## Calculated defect formation energy and maximum shift of a host atom for point defects in crystals that contain manganese

For 15 point defects in crystals that contain manganese, the defect formation energy and maximum shift of a host atom given below were obtained from MACE-MPA-0 calculations performed in MACE.

| crystal | crystal structure | defect | defect formation energy (eV) | max. shift of a host atom (Å) |
|---|---|---|---|---|
| VMnC2 | P-6m2 | V vacancy, cell of 35 atoms | 3.814 | 0.1 |
| CaMn2Sb2 | P-3m1 | Ca-on-Sb antisite, −2.4% biaxial strain in the (0001) plane, cell of 30 atoms | 3.039 | 0.8 |
| MnZn | CsCl type | Zn vacancy, cell of 31 atoms | 1.619 | 0.1 |
| MnS2 | Pa-3 | Mn vacancy, cell of 23 atoms | 1.587 | 0.1 |
| MnFe | CsCl type | Fe vacancy, cell of 31 atoms | 1.511 | 0.1 |
| MgMnCr4Se8 | F-43m | Cr interstitial, cell of 29 atoms | 1.232 | 1.8 |
| MnCoSb6 | C2/m | Mn vacancy, cell of 31 atoms | 1.042 | 0.1 |
| Mn2RuSi | F-43m | Mn vacancy (next to 4 Mn and 4 Si), cell of 31 atoms | 1.006 | 0.1 |
| MnAlFe2 | Heusler | Mn-on-Al antisite, cell of 32 atoms | 0.912 | 0.1 |
| MnAl2Ni | P4/mmm | Mn-on-Ni antisite, cell of 32 atoms | 0.896 | 0.0 |
| MnZnS2 | Cm | Zn interstitial, cell of 33 atoms | 0.716 | 2.7 |
| MnBe2Co | Heusler | Mn-on-Be antisite, cell of 32 atoms | 0.635 | 0.1 |
| Mn2Ni3Pt3 | P4mm | Mn-on-Ni antisite (next to 4 Mn, 6 Ni and 2 Pt), cell of 32 atoms | 0.449 | 0.1 |
| K2MnPI | Ima2 | K interstitial, cell of 31 atoms | 0.231 | 2.3 |
| CaMnCoP2 | I-4m2 | Co-on-Mn antisite, cell of 25 atoms | 0.096 | 0.0 |

The V vacancy in VMnC2 has the highest defect formation energy in the table (3.814 eV), and the Co-on-Mn antisite in CaMnCoP2 the lowest defect formation energy (0.096 eV). The table reveals no consistent connection between maximum shift of a host atom and defect formation energy.

The defects are neutral, and their energies refer to atoms exchanged with the pure elements.